Calculated lattice parameter c, band gap and formation energy of crystals of space group I4mm that contain copper

Calculated values of lattice parameter c, band gap and formation energy are given below for 8 crystals of space group I4mm that contain copper. All calculations used AM05 and were run in SIESTA.

| crystal | c (Å) | band gap (eV) | formation energy (eV/atom) |
|---|---|---|---|
| Li2TlCuO2 | 9.95 | 0.33 | -1.1578 |
| RbLi2CuO2 | 10.31 | 2.35 | -1.2511 |
| KLi2CuO2 | 10.59 | 2.38 | -1.2983 |
| NaLi2CuO2 | 10.64 | 2.26 | -1.3392 |
| LaAl3Cu | 10.65 | 0.00 | -0.4323 |
| SrHfCuO4 | 12.07 | 0.00 | -2.4363 |
| BaHfCuO4 | 12.84 | 0.00 | -2.3591 |
| HfCuPbO4 | 13.01 | 0.00 | -1.8511 |

A larger band gap tends to go with a smaller lattice parameter c, although not in every case. Compare KLi2CuO2 with Li2TlCuO2: band gap 2.38 eV against 0.33 eV, lattice parameter c 10.59 Å against 9.95 Å. Here the larger band gap comes with a larger lattice parameter c, contrary to the tendency.

Whether each of these crystals can actually be prepared is not shown by such calculations, and some of them are purely hypothetical.